**Crystals that contain molybdenum: formation energy, volume per atom and density**

Below are formation energy, volume per atom and density for 14 crystals that contain molybdenum. These are calculated values, obtained with rev-vdW-DF2 in VASP 6.6.1.

\begin{tabular}{lrrrr}
\hline
crystal & structure & formation energy (eV/atom) & volume per atom (Å³) & density (g/cm³) \\
\hline
MoAsBr & P-6m2 & -0.069 & 19.888 & 6.979 \\
ReMoTe3S & P3m1 & -0.142 & 23.350 & 8.261 \\
WMo2Te6 & P3m1 & -0.184 & 25.578 & 8.233 \\
W3MoTe4Se4 & P3m1 & -0.314 & 22.914 & 8.900 \\
MoSnSe2S2 & P2/m & -0.432 & 22.072 & 5.476 \\
Zr2TiMoTe8 & P2/m & -0.616 & 27.365 & 6.812 \\
W3MoTe2Se2S4 & Pm & -0.643 & 20.478 & 8.034 \\
MoPF & P-6m2 & -0.649 & 14.895 & 5.423 \\
ReMoS4 & P-3m1 & -0.712 & 17.612 & 6.449 \\
TiMo3Se8 & P-6m2 & -0.758 & 20.792 & 6.439 \\
Nb3MoSe6S2 & P3m1 & -0.891 & 20.968 & 6.023 \\
CdMoSeO6 & P-42\_1m & -1.510 & 13.550 & 5.220 \\
TlMo2BiO6 & Pmm2 & -1.647 & 13.140 & 8.862 \\
Mo3TeO12 & Pm & -1.711 & 12.543 & 5.026 \\
\hline
\end{tabular}

For Zr2TiMoTe8 the volume per atom is 27.365 Å³, the largest value here. For Mo3TeO12 it is 12.543 Å³, the smallest value. A higher formation energy tends to go with a larger volume per atom. This is a tendency, not a strict rule. An exception: MoAsBr has a higher formation energy than Zr2TiMoTe8 (-0.069 eV/atom against -0.616 eV/atom), yet its volume per atom of 19.888 Å³ is smaller than the 27.365 Å³ of Zr2TiMoTe8. MoPF is another exception. It has the higher formation energy (-0.649 eV/atom against -0.891 eV/atom for Nb3MoSe6S2), but its volume per atom is smaller: 14.895 Å³ against 20.968 Å³. Of the crystals listed, 3 contain oxygen. Their mean volume per atom is 13.078 Å³, against 21.447 Å³ for the others.